**Table of ionisation energy and band gap for films that contain tellurium**

Listed below are 8 films that contain tellurium with their ionisation energy and band gap, as obtained from rev-vdW-DF2 calculations in VASP. These calculations were performed on structures that had already been relaxed at the PBE level.

| crystal | crystal structure | film | ionisation energy (eV) | band gap (eV) |
|---|---|---|---|---|
| ZnTe(11-20) | wurtzite | 8.7 Å | 5.534 | 1.9 |
| LiInTe2(110) | I-42d | 4.6 Å | 5.705 | 1.6 |
| Si5Te2O8(001) | – | 9 Å, Te at the surface | 5.749 | 1.5 |
| ZnCd2Te3(11-20) | P3m1 | 9.2 Å | 5.461 | 1.3 |
| GeTe(11-20) | – | 13 Å, Ge at the surface | 4.961 | 0.6 |
| Ge2PbTe3(11-20) | – | 13 Å, Pb at the surface | 4.344 | 0.4 |
| CdGe2Te3(11-20) | – | 13 Å, Cd at the surface | 4.901 | 0.4 |
| Ge2SnTe3(11-20) | – | 13 Å, Sn at the surface | 4.287 | 0.2 |

At the upper end of the range of band gap lies ZnTe(11-20) with 1.9 eV. At the lower end lies Ge2SnTe3(11-20) with 0.2 eV. The ionisation energy and the band gap largely increase together: the larger the band gap, the higher the ionisation energy in most cases. An exception to this tendency is ZnTe(11-20): its band gap is larger than that of Si5Te2O8(001) (1.9 eV against 1.5 eV), yet its ionisation energy is lower (5.534 eV against 5.749 eV). The average band gap differs between the 4 crystals that contain germanium (0.4 eV) and the rest of the table (1.6 eV).